For this part of the report, 8 crystals of two elements were calculated with r2SCAN in Quantum ESPRESSO, and their density of states near the Fermi level and Fermi velocity are given in the table. The atomic positions and cell shapes came from an earlier relaxation with PBE. The mean atomic mass in the table was not a result of the calculations but followed directly from the formula of each crystal.

| crystal | mean atomic mass (u) | DOS within 0.2 eV of the Fermi level (states/eV per atom) | mean Fermi velocity (×10⁵ m/s) |
|---|---|---|---|
| Ti3Mn (Cmmm) | 50 | 1.37 | 2.30 |
| Ni3Pt (Cmmm) | 93 | 1.15 | 2.91 |
| NbN (zinc blende) | 53 | 0.66 | 3.84 |
| RuSi (NiAs type) | 65 | 0.49 | 2.44 |
| AlCo (CsCl type) | 43 | 0.39 | 2.96 |
| WP (WC type) | 107 | 0.39 | 6.68 |
| MoP (WC type) | 63 | 0.38 | 6.36 |
| ScH2 (fluorite) | 16 | 0.22 | 6.05 |

Ti3Mn had the highest density of states near the Fermi level of all the crystals, 1.37 states/eV per atom, whereas the density of states near the Fermi level of ScH2 was the lowest, 0.22 states/eV per atom. I found that a higher Fermi velocity usually went together with a lower density of states near the Fermi level. WP and ScH2 went against this. With 6.68 ×10⁵ m/s, WP had a higher Fermi velocity than ScH2, which had 6.05 ×10⁵ m/s. Even so, the density of states near the Fermi level of WP, 0.39 states/eV per atom, was higher than that of ScH2, 0.22 states/eV per atom. With a Fermi velocity of 2.91 ×10⁵ m/s, Ni3Pt was almost level with AlCo, which had 2.96 ×10⁵ m/s. The density of states near the Fermi level of the two, however, was 1.15 states/eV per atom and 0.39 states/eV per atom, a clear difference.